Table of Young's modulus and formation energy for crystals that contain vanadium

Here you'll find 16 crystals that contain vanadium. For each, the Young's modulus and formation energy were calculated with PET-OMAD-S in UPET 0.3.1.

```
crystal              Young's modulus (GPa)  formation energy (eV/atom)
TaNb2VC4 (I-4m2)                    383.99                      -0.577
ZrVPd2Si4 (Pmmm)                    117.28                      -0.582
YVAl6 (Cmcm)                        151.22                      -0.200
Hf4VC5 (R-3m)                       426.71                      -0.875
TaVAl6 (Cmmm)                       218.80                      -0.285
VMoC2 (R-3m)                        389.90                      -0.236
Hf2Ti2VN5 (R-3m)                    378.02                      -1.762
NbVIr6 (Fm-3m)                      500.71                      -0.528
Sc2V2AlGaAs2 (P2_1)                 134.26                      -0.501
HfVWC3 (P3m1)                       442.08                      -0.475
V3Au (Pm-3n)                        187.22                      -0.090
VWC (Pmn2_1)                        360.99                      -0.358
V3B2C (Amm2)                        341.19                      -0.373
Nb2VC3 (P-3m1)                      396.53                      -0.562
Ti2VC2N (P-3m1)                     446.82                      -1.189
Li2VCuS4 (P-42m)                     19.31                      -0.948
```

For this set, the Young's modulus and the formation energy look largely unrelated. For the 3 crystals that contain hafnium, the mean formation energy comes to -1.037 eV/atom. The remaining crystals average -0.495 eV/atom.